Using SevenNet 0.13.0 at the SevenNet-l3i5 level, the maximum shift of a host atom, defect formation energy and outward shift of the neighbours were computed for 8 point defects in crystals that contain oxygen, and the table below reports them.

<table>
<tr><th>crystal</th><th>crystal structure</th><th>defect</th><th>max. shift of a host atom (Å)</th><th>defect formation energy (eV)</th><th>mean outward shift of neighbours (Å)</th></tr>
<tr><td>HfTiO4</td><td>P2_1</td><td>Hf vacancy, cell of 23 atoms</td><td>1.12</td><td>14.647</td><td>0.3</td></tr>
<tr><td>La2LuYO6</td><td>Pm</td><td>La vacancy (site 1 of 2), cell of 29 atoms</td><td>0.82</td><td>11.607</td><td>0.3</td></tr>
<tr><td>SnSiO4</td><td>Cmmm</td><td>Sn vacancy, +2% biaxial strain in the (001) plane, cell of 23 atoms</td><td>0.38</td><td>8.073</td><td>0.1</td></tr>
<tr><td>Mg2ZnO3</td><td>Immm</td><td>O vacancy (site 2 of 2), cell of 29 atoms</td><td>0.30</td><td>5.641</td><td>-0.1</td></tr>
<tr><td>SiGeO4</td><td>P2_1/c</td><td>O vacancy (next to 1 Ge and 2 Si), cell of 35 atoms</td><td>0.21</td><td>4.944</td><td>0.0</td></tr>
<tr><td>Ca6SeSO4</td><td>P-3m1</td><td>Ca vacancy (next to 3 O and 3 S), cell of 35 atoms</td><td>0.25</td><td>4.928</td><td>0.1</td></tr>
<tr><td>KPd2O3</td><td>R-3m</td><td>Pd vacancy (6-fold site), cell of 23 atoms</td><td>0.49</td><td>2.761</td><td>0.2</td></tr>
<tr><td>Zr2HfTiO8</td><td>Cmmm</td><td>Ti-on-Zr antisite, cell of 24 atoms</td><td>0.18</td><td>0.909</td><td>-0.1</td></tr>
</table>

For most pairs of crystals in the table, the one whose maximum shift of a host atom is larger also has the larger outward shift of the neighbours. Not every pair fits the tendency. The maximum shift of a host atom of the O vacancy in Mg2ZnO3 (0.30 Å) is larger than that of the O vacancy in SiGeO4 (0.21 Å), but the outward shift of the neighbours of the O vacancy in Mg2ZnO3, -0.1 Å, is smaller than the 0.0 Å found for the O vacancy in SiGeO4. Looking at the maximum shift of a host atom column, the Hf vacancy in HfTiO4 stands at the top with 1.12 Å, whereas the Ti-on-Zr antisite in Zr2HfTiO8, at 0.18 Å, has the smallest maximum shift of a host atom of the table.

Each defect is neutral, and its energy is for atoms exchanged with the pure elements.